# Maximum gap near the Fermi level and defect formation energy, computed for point defects in crystals that contain lithium

The table below lists maximum gap near the Fermi level and defect formation energy for 9 point defects in crystals that contain lithium, all calculated with LDA in Quantum ESPRESSO.

| crystal | crystal structure | defect | max. gap near the Fermi level (eV) | defect formation energy (eV) |
|---|---|---|---|---|
| Li2TaSbO6 | R3 | Li vacancy (site 1 of 2), cell of 39 atoms | 3.14 | 5.530 |
| LiAlO2 | R-3m | O vacancy, cell of 27 atoms | 4.23 | 7.411 |
| LiTiPO5 | Pnma | O vacancy (site 1 of 4), cell of 31 atoms | 2.31 | 5.106 |
| NaLiNb2O6 | R3 | Nb interstitial, cell of 41 atoms | 2.16 | 1.665 |
| Li2TaNbO6 | R3 | Li-on-Nb antisite, cell of 40 atoms | 3.33 | 13.581 |
| LiAsO3 | R-3 | Li vacancy, cell of 39 atoms | 3.76 | 6.042 |
| LiGaO2 | R-3m | Li vacancy, cell of 27 atoms | 4.27 | 5.216 |
| Li2MnO3 | C2/m | Li vacancy (site 1 of 3), cell of 35 atoms | 1.34 | 4.271 |
| LiNbO3 | R3c | F interstitial, cell of 41 atoms | 2.21 | 0.229 |

The maximum gap near the Fermi level ranges from 1.34 eV for the Li vacancy in Li2MnO3 to 4.27 eV for the Li vacancy in LiGaO2. Crystals with a larger maximum gap near the Fermi level tend to have a higher defect formation energy as well. Compared with the Li-on-Nb antisite in Li2TaNbO6, the Li vacancy in LiGaO2 has a larger maximum gap near the Fermi level, 4.27 eV against 3.33 eV. Even so, its defect formation energy of 5.216 eV is lower than that of the Li-on-Nb antisite in Li2TaNbO6, 13.581 eV.

All defects here are neutral. Their energies refer to atoms exchanged with the pure elements.